For 15 crystals that contain zinc, the mean nearest-neighbour distance and Debye temperature were calculated with PET-OMat-S using UPET 0.3.1, and the results are collected in the following table.

```json
[
  {"crystal": "ZnIn2Te3Se", "structure": "Cm", "mean nearest-neighbour distance (Å)": 2.63, "elastic Debye temperature (K)": 169.64},
  {"crystal": "ZnCuS2", "structure": "P3m1", "mean nearest-neighbour distance (Å)": 2.30, "elastic Debye temperature (K)": 290.95},
  {"crystal": "Mg3ZnC4N8", "structure": "C2", "mean nearest-neighbour distance (Å)": 1.43, "elastic Debye temperature (K)": 393.62},
  {"crystal": "Zn5Te2Se2S", "structure": "Cm", "mean nearest-neighbour distance (Å)": 2.48, "elastic Debye temperature (K)": 252.95},
  {"crystal": "Zn4CdTe2Se2S", "structure": "Cm", "mean nearest-neighbour distance (Å)": 2.50, "elastic Debye temperature (K)": 234.23},
  {"crystal": "Zn4Te2SeS", "structure": "C2", "mean nearest-neighbour distance (Å)": 2.49, "elastic Debye temperature (K)": 247.77},
  {"crystal": "Zn2AlAgTe4", "structure": "I-42m", "mean nearest-neighbour distance (Å)": 2.68, "elastic Debye temperature (K)": 198.75},
  {"crystal": "SrMgZnN2", "structure": "P2/c", "mean nearest-neighbour distance (Å)": 2.26, "elastic Debye temperature (K)": 521.54},
  {"crystal": "MgZn4Te5", "structure": "R3m", "mean nearest-neighbour distance (Å)": 2.69, "elastic Debye temperature (K)": 197.22},
  {"crystal": "Mg3Zn3SeS5", "structure": "P3m1", "mean nearest-neighbour distance (Å)": 2.40, "elastic Debye temperature (K)": 322.62},
  {"crystal": "ZnSbS", "structure": "Pnma", "mean nearest-neighbour distance (Å)": 2.49, "elastic Debye temperature (K)": 175.68},
  {"crystal": "Ac2ZnGe", "structure": "Heusler", "mean nearest-neighbour distance (Å)": 3.37, "elastic Debye temperature (K)": 171.67},
  {"crystal": "ZnCd3Se4", "structure": "P-43m", "mean nearest-neighbour distance (Å)": 2.57, "elastic Debye temperature (K)": 201.55},
  {"crystal": "CaZn3Ga", "structure": "I4mm", "mean nearest-neighbour distance (Å)": 2.68, "elastic Debye temperature (K)": 242.26},
  {"crystal": "Zn3Cd2HgS6", "structure": "P1", "mean nearest-neighbour distance (Å)": 2.41, "elastic Debye temperature (K)": 254.72}
]
```

As a rule, though not without exceptions, the crystals whose mean nearest-neighbour distance is larger are those whose Debye temperature is lower. The comparison of CaZn3Ga with ZnSbS runs against this pattern. Although CaZn3Ga has a larger mean nearest-neighbour distance (2.68 Å versus 2.49 Å), its Debye temperature of 242.26 K is higher than that of ZnSbS (175.68 K). The values of mean nearest-neighbour distance span the interval between Mg3ZnC4N8, at 1.43 Å, and Ac2ZnGe, at 3.37 Å.